For 10 point defects in crystals that contain oxygen we have calculated the distance to the site's neighbours, gap between filled and empty levels and change in volume per atom with r2SCAN+D3(BJ)-ATM, using the unnamed code, and the results are collected in the following table.

| crystal | crystal structure | defect | mean distance to neighbours (Å) | gap between filled and empty levels (eV) | change in volume (%) |
|---|---|---|---|---|---|
| MgO | I4/mmm | N-doped, +0.8% biaxial strain in the (001) plane, cell of 54 atoms | 2.14 | 0.0 | 0.294 |
| Mg3Nb6O11 | P-3m1 | P-doped, cell of 40 atoms | 2.42 | 0.0 | 2.949 |
| Ca3SnO | Pm-3m | 12.5% Bi | 3.43 | 0.0 | 0.066 |
| CaO | rock salt | As-doped, cell of 32 atoms | 2.64 | 0.0 | 5.917 |
| Ta2O5 | Cmmm | Y-doped, cell of 28 atoms | 2.23 | 0.0 | 2.378 |
| ZnGeO3 | R3c | Se-doped, cell of 40 atoms | 2.26 | 1.4 | 5.096 |
| SnO2 | rutile | 12.5% Pd | 2.01 | 1.4 | -1.420 |
| Nb2O5 | C2/c | V-doped, cell of 28 atoms | 1.92 | 2.6 | -1.694 |
| LiNbO3 | R-3 | Ta-doped, cell of 40 atoms | 2.00 | 4.4 | 0.066 |
| CaWO4 | I4_1/a | Ba-doped, cell of 24 atoms | 2.64 | 4.7 | 7.304 |

We can see a general tendency here: where the distance to the site's neighbours is larger, the change in volume per atom is mostly larger as well. The tendency does not hold for Ca3SnO with 12.5% Bi and Se-doped ZnGeO3. With a larger distance to the site's neighbours (3.43 Å against 2.26 Å), Ca3SnO with 12.5% Bi still has a smaller change in volume per atom (0.066 % against 5.096 %). If we separate out the 3 crystals that contain calcium, their mean distance to the site's neighbours comes to 2.90 Å, compared with 2.14 Å for the others. Of the crystals in the table, Ca3SnO with 12.5% Bi has the largest distance to the site's neighbours, 3.43 Å, and V-doped Nb2O5 the smallest, 1.92 Å.